## Computed values: elastic constant C12, entropy at 298 K and elastic constant C44 of crystals that contain lithium

The table below lists the elastic constant C12, entropy at 298 K and elastic constant C44 of 12 crystals that contain lithium, all calculated with PET-OMAD-S in UPET.

| crystal | C12 (GPa) | entropy at 298 K (J/(K·mol of atoms)) | C44 (GPa) |
|---|---|---|---|
| LiGa3 (Cu3Au type) | 51.0 | 38.43 | 13.98 |
| NaLiS (half-Heusler) | 29.6 | 28.62 | 7.59 |
| LiAu3 (Cu3Au type) | 98.6 | 38.61 | 50.06 |
| Li2AlRh (F-43m) | 70.6 | 22.98 | 57.83 |
| LiAl3 (Cu3Au type) | 32.5 | 24.36 | 42.73 |
| Li2InAg (F-43m) | 44.5 | 33.35 | 36.40 |
| LiHgP (half-Heusler) | 43.6 | 34.95 | 36.47 |
| LiInSi (half-Heusler) | 32.4 | 29.59 | 38.44 |
| Li2CuGe (F-43m) | 52.9 | 26.35 | 68.06 |
| LiGa2Ir (Heusler) | 122.8 | 32.78 | 81.02 |
| LiSbTe2 (R-3m) | 17.6 | 44.09 | 26.15 |
| Li2AgSn (F-43m) | 47.5 | 33.05 | 45.91 |

Looking down the column, LiGa2Ir has the highest elastic constant C44 in the table (81.02 GPa), while NaLiS has the lowest (7.59 GPa). One trend stands out: when the elastic constant C12 is higher, the elastic constant C44 is in most cases higher too. Looking closely, LiGa3 and LiAl3 do not fit the pattern. The elastic constant C12 is 51.0 GPa for LiGa3 and 32.5 GPa for LiAl3, while the elastic constant C44 is 13.98 GPa for LiGa3 and 42.73 GPa for LiAl3, so the elastic constant C44 of LiGa3 is lower.